### Crystals of space group Amm2: calculated band gaps

Using WC as implemented in FLEUR MaX-R8.1, we computed the band gaps of 11 crystals of space group Amm2. The table below summarizes these values. The calculations start from structures that had already been relaxed with PBEsol. The column for mean atomic mass is derived from each formula and does not depend on the calculations.

```
crystal        mean atomic mass (u)  band gap (eV)
La2IrSn4                     134.98           0.00
Pd5PtSi3                      90.16           0.00
VMoSi3Ge                      50.63           0.00
Co3Cu3Sn2                     75.61           0.00
LiNbO3                        29.57           2.43
AlB3N4                        14.43           3.12
Ti3Co2PtSi2Ge                 65.04           0.00
PbTiO3                        60.61           1.87
RbNbO3                        45.27           2.16
KNbO3                         36.00           1.93
NaNbO3                        32.78           2.04
```

Going down the group in the series LiNbO3 2.43 eV, NaNbO3 2.04 eV, KNbO3 1.93 eV, RbNbO3 2.16 eV, the band gap rises at some steps and falls at others. In general, the mean atomic mass is lower where the band gap is larger, although the trend is not strict. The trend does not hold for PbTiO3 and VMoSi3Ge. Although the band gap of PbTiO3, 1.87 eV, is larger than that of VMoSi3Ge, 0.00 eV, its mean atomic mass is higher, at 60.61 u against 50.63 u. Of the entries, 3 crystals contain silicon, and their mean band gap is 0.00 eV, whereas the remaining crystals average 1.69 eV.